The following table contains calculated values of the Fermi velocity and density of states near the Fermi level for 11 crystals of space group P4/mmm. The calculations were carried out in VASP with rev-vdW-DF2. All calculations were performed on structures previously relaxed with r2SCAN. The mean atomic mass in the table is not a result of the calculations but follows from the formula.

```
crystal	mean Fermi velocity (×10⁵ m/s)	DOS within 0.2 eV of the Fermi level (states/eV per atom)	mean atomic mass (u)
PdPt	3.221	1.91	150.75
HgPbSeS	5.760	0.30	129.71
GaSnTe2	5.990	0.55	110.91
TiTaRu2	2.857	0.94	107.74
CdPbSeS	6.385	0.15	107.66
TaWC2	8.407	0.40	97.20
ZnPbSeS	6.897	0.22	95.90
Zr2AsN	7.243	0.44	67.84
Ti2CuRu	2.572	0.98	65.09
VCu3	3.635	0.74	60.40
TiNbC2	6.254	0.33	41.20
```

The Fermi velocity ranges from 2.572 ×10⁵ m/s for Ti2CuRu to 8.407 ×10⁵ m/s for TaWC2. As a rule, the crystals with the higher density of states near the Fermi level are those with the lower Fermi velocity. TaWC2 and CdPbSeS run against this tendency. Although TaWC2 has the higher density of states near the Fermi level (0.40 states/eV per atom, compared with 0.15 states/eV per atom for CdPbSeS), its Fermi velocity of 8.407 ×10⁵ m/s is higher than the 6.385 ×10⁵ m/s of CdPbSeS. Averaged over the 3 crystals that contain titanium, the Fermi velocity is 3.894 ×10⁵ m/s, and averaged over the others, 5.942 ×10⁵ m/s.